### Crystals of space group Pm: volume per atom, density and minimum direct gap

Calculated volume per atom, density and minimum direct gap for 12 crystals of space group Pm. Method: PBE+D3(BJ). Code: GPAW 26.7.0. Mean atomic mass is not a calculated result. It follows from the formula.

```
crystal        mean atomic mass (u)  volume per atom (Å³)  density (g/cm³)  minimum direct gap (eV)
Bi4Te5Se                     155.29                  32.6            7.916                     0.30
BiSb3Te4Se2                  124.26                  30.1            6.859                     0.18
Bi2Sb2Te2Se3S                118.57                  28.4            6.934                     0.54
Ga2In2TeSe3                   91.70                  28.1            5.419                     0.29
Sc3SbTe3Se3                   87.63                  26.8            5.427                     0.89
Sn2Se3S                       84.40                  24.7            5.675                     0.73
SnSeS                         76.58                  24.0            5.305                     0.86
WMoTe2Se2                    115.49                  22.1            8.680                     1.11
W2Mo2Te5S3                   107.81                  21.9            8.188                     0.90
ZrHfSeS5                      63.62                  20.6            5.131                     0.92
Mo4Se7S                       80.72                  19.4            6.916                     1.04
Mo4SeS7                       57.27                  17.6            5.413                     1.30
```

WMoTe2Se2 has the highest density in the table, 8.680 g/cm³. ZrHfSeS5 has the lowest, 5.131 g/cm³. Density and mean atomic mass tend to rise together here. There are exceptions.

Not all pairs follow. For W2Mo2Te5S3, density is 8.188 g/cm³ and mean atomic mass is 107.81 u. For BiSb3Te4Se2, density is 6.859 g/cm³ and mean atomic mass is 124.26 u. So the higher density comes with the lower mean atomic mass here. BiSb3Te4Se2 is the less dense one. Its atoms are heavier than those of W2Mo2Te5S3. But its volume per atom is 30.1 Å³, against 21.9 Å³. Since density is mass over volume per atom, the extra room decides it. Same for Mo4Se7S and Ga2In2TeSe3. Mo4Se7S has the higher density, 6.916 g/cm³ against 5.419 g/cm³. Its mean atomic mass of 80.72 u is still lower than the 91.70 u of Ga2In2TeSe3. Density of Ga2In2TeSe3 is lower than that of Mo4Se7S. This is despite its heavier atoms. The reason is the volume per atom: 28.1 Å³ for Ga2In2TeSe3, 19.4 Å³ for Mo4Se7S. Density is mean atomic mass divided by that volume. Density is almost equal for BiSb3Te4Se2 and Mo4Se7S, at 6.859 g/cm³ and 6.916 g/cm³. But mean atomic mass is 124.26 u for BiSb3Te4Se2 and 80.72 u for Mo4Se7S.